Sheets that contain tellurium: mean nearest-neighbour distance and minimum direct gap

For this table we took 15 sheets that contain tellurium and ran PBEsol calculations in VASP to get their mean nearest-neighbour distance and minimum direct gap.

| crystal | mean nearest-neighbour distance (Å) | minimum direct gap (eV) |
|---|---|---|
| InSb3Te6 | 2.97 | 0.72 |
| Bi3AsTe4SeS | 2.86 | 1.02 |
| InSb3Te2Se4 | 2.82 | 0.90 |
| AlSbTe2Se | 2.81 | 1.08 |
| GaIn2Bi3Te3Se6 | 2.80 | 0.92 |
| GaIn2Sb3Te3Se6 | 2.78 | 0.67 |
| BiAs5Te7Se2 | 2.77 | 0.60 |
| GaIn2As3Te3Se6 | 2.68 | 0.69 |
| ZrVPTe2 | 2.58 | 0.32 |
| PtTeSe | 2.58 | 1.22 |
| Hf4P2TeSe3Cl2 | 2.57 | 0.19 |
| Sc2As2Te2SeS3 | 2.51 | 1.29 |
| BePTe3 | 2.45 | 0.34 |
| Ga6Te3SeS2 | 2.44 | 1.47 |
| Mo2TeS3 | 2.44 | 1.53 |

Put side by side, mean nearest-neighbour distance and minimum direct gap showed no clear relation for these crystals. For PtTeSe and Hf4P2TeSe3Cl2 the mean nearest-neighbour distance was practically the same (2.58 Å and 2.57 Å), while the minimum direct gap was not, with 1.22 eV for PtTeSe and 0.19 eV for Hf4P2TeSe3Cl2. The largest minimum direct gap in the table belonged to Mo2TeS3 (1.53 eV), and the smallest minimum direct gap belonged to Hf4P2TeSe3Cl2 (0.19 eV). When we split the table, the 3 crystals that contain phosphorus averaged a minimum direct gap of 0.28 eV and the rest one of 1.01 eV.